# Films with (10-10) faces: computed surface energy, density of states near the Fermi level, work function and mean nearest-neighbour distance

Calculations with r2SCAN, carried out in VASP, give the surface energy, density of states near the Fermi level, work function and mean nearest-neighbour distance of the 10 films with (10-10) faces listed below.

| crystal | crystal structure | film | surface energy (J/m²) | DOS within 0.2 eV of the Fermi level (states/eV per atom) | work function (eV) | mean nearest-neighbour distance (Å) |
|---|---|---|---|---|---|---|
| Pb(10-10) | hcp | 9.0 Å | 0.4 | 0.6 | 3.8 | 3.368 |
| ZrAl2(10-10) | P6_3/mmc | 9.1 Å | 1.8 | 0.5 | 3.8 | 2.740 |
| HfAlNi(10-10) | P-62m | 5.9 Å | 2.5 | 0.8 | 4.0 | 2.509 |
| CoCuSn2(10-10) | P-3m1 | 6.9 Å | 1.1 | 0.6 | 4.4 | 2.496 |
| NiRuSi(10-10) | P-62m | 17.3 Å | 2.2 | 1.0 | 5.0 | 2.398 |
| TaN(10-10) | P-62m | 7.5 Å | 2.9 | 0.4 | 4.5 | 2.087 |
| Ta2NbC3(10-10) | P-3m1 | 8.2 Å | 3.3 | 0.3 | 4.2 | 2.083 |
| ZrTi2N3(10-10) | P-3m1 | 10.6 Å | 2.7 | 0.5 | 4.0 | 2.055 |
| HfTiN2(10-10) | P-3m1 | 3.6 Å | 2.8 | 0.5 | 3.5 | 2.024 |
| LiC6(10-10) | P6/mmm | 11.2 Å | 4.0 | 0.3 | 5.7 | 1.510 |

Where the mean nearest-neighbour distance is larger, the surface energy is mostly lower. Against this trend, TaN(10-10) has a larger mean nearest-neighbour distance than ZrTi2N3(10-10) (2.087 Å and 2.055 Å), but a surface energy that is higher, 2.9 J/m² as opposed to 2.7 J/m². Further, the surface energy of Ta2NbC3(10-10) (3.3 J/m²) is higher than that of HfTiN2(10-10) (2.8 J/m²), even though Ta2NbC3(10-10) has the larger mean nearest-neighbour distance of the two, with 2.083 Å against 2.024 Å.